# Crystals of space group P31m, calculated formation energy and band gap

The following table contains calculated formation energy and band gap for 12 crystals of space group P31m. The calculations used r2SCAN as implemented in VASP. The mean atomic mass given in the table derives from the formula alone.

```
crystal,mean atomic mass (u),formation energy (eV/atom),band gap (eV)
Si2GeSn,61.88,0.093,0.5
SiGe8Sn3,80.44,0.086,0.0
ZnHg5Te6,152.83,-0.245,0.0
Ga6Sb3AsP2,76.71,-0.281,0.0
Al3B3Sb2PN3,35.82,-0.477,0.0
Zn2CdSn3Se3S3,77.70,-0.484,0.8
Ga6AsN5,46.94,-0.485,1.4
Al6As3PN2,37.14,-0.705,0.2
Al6As3P2N,38.55,-0.714,1.3
Al2InSi3C3N3,27.59,-0.739,3.4
ZnCd5SeS5,72.23,-0.807,1.6
MgCd5SeS5,68.80,-0.925,1.8
```

A larger band gap tends to accompany a lower formation energy, though not in every case. Si2GeSn and Al3B3Sb2PN3 are one exception. Si2GeSn has the larger band gap of the two, 0.5 eV compared with 0.0 eV, while its formation energy, 0.093 eV/atom, is higher than that of Al3B3Sb2PN3, −0.477 eV/atom.

Zn2CdSn3Se3S3 and Al6As3PN2 also run counter to the tendency. Although Zn2CdSn3Se3S3 has the larger band gap, at 0.8 eV compared with 0.2 eV, its formation energy of −0.484 eV/atom is higher than the −0.705 eV/atom of Al6As3PN2. Si2GeSn has the highest formation energy in the table, 0.093 eV/atom. The lowest value, −0.925 eV/atom, belongs to MgCd5SeS5. Among the crystals, the 3 that contain tin average −0.102 eV/atom in formation energy, against −0.598 eV/atom for the remainder.